This entry covers 6 crystals of space group Pa-3. Their band gap, maximum zone-centre phonon frequency without LO shift, minimum optical phonon frequency and electronic permittivity come from PBEsol calculations run in Quantum ESPRESSO.

| crystal | band gap (eV) | max. phonon at Γ, no LO shift (cm⁻¹) | min. optical phonon at Γ (cm⁻¹) | electronic relative permittivity |
|---|---|---|---|---|
| CdS2 | 1.06 | 488.84 | 45.77 | 8.2 |
| PtP2 | 1.18 | 497.70 | 125.85 | 18.6 |
| MgSe2 | 1.61 | 266.79 | 70.64 | 7.9 |
| ZnO2 | 2.24 | 888.79 | 126.87 | 4.2 |
| AlHO2 | 5.39 | 1623.98 | 182.11 | 3.5 |
| MgF2 | 6.80 | 452.69 | 117.08 | 2.1 |

Crystals with a higher minimum optical phonon frequency mostly have a higher maximum zone-centre phonon frequency without LO shift as well. MgSe2 does not fit this tendency. Its minimum optical phonon frequency is higher than that of CdS2 (70.64 cm⁻¹ against 45.77 cm⁻¹), yet its maximum zone-centre phonon frequency without LO shift is lower (266.79 cm⁻¹ against 488.84 cm⁻¹). AlHO2 has the highest maximum zone-centre phonon frequency without LO shift in the table, at 1623.98 cm⁻¹, and MgSe2 the lowest, at 266.79 cm⁻¹.